## Calculated volume per atom and density for crystals of two elements

Calculations with PBEsol+D3 in GPAW were carried out for 13 crystals of two elements. The table lists the resulting volume per atom and density. The mean atomic mass column was taken from the formula, not from the calculations.

| crystal | volume per atom (Å³) | mean atomic mass (u) | density (g/cm³) |
|---|---|---|---|
| MgO2 (R-3m) | 9.93 | 19 | 3.1 |
| Li2Se (antifluorite) | 16.78 | 31 | 3.1 |
| Mn3Si (Fm-3m) | 10.67 | 48 | 7.5 |
| AlCu3 (Fm-3m) | 11.60 | 54 | 7.8 |
| MgBr2 (CdI2 type) | 25.56 | 61 | 4.0 |
| Cu3Pd (Cu3Au type) | 11.89 | 74 | 10.4 |
| KI (rock salt) | 41.50 | 83 | 3.3 |
| HfN (zinc blende) | 14.26 | 96 | 11.2 |
| HfN (NiAs type) | 11.25 | 96 | 14.2 |
| TaN (rock salt) | 10.29 | 97 | 15.7 |
| PdTe (NiAs type) | 20.38 | 117 | 9.5 |
| FePt (P4/mmm) | 13.12 | 125 | 15.9 |
| TiPt3 (Cu3Au type) | 14.38 | 158 | 18.3 |

As a rule, where the density was higher, the mean atomic mass was higher too. Against the tendency, AlCu3 shows a higher density than KI (7.8 g/cm³ vs. 3.3 g/cm³), while its mean atomic mass is lower (54 u vs. 83 u). The density ranking was explained by volume. KI had heavier atoms than AlCu3 but each occupied more space (41.50 Å³ against 11.60 Å³), and density is mean atomic mass over volume per atom. The 3 crystals that contain nitrogen had a mean density of 13.7 g/cm³, the others one of 8.3 g/cm³.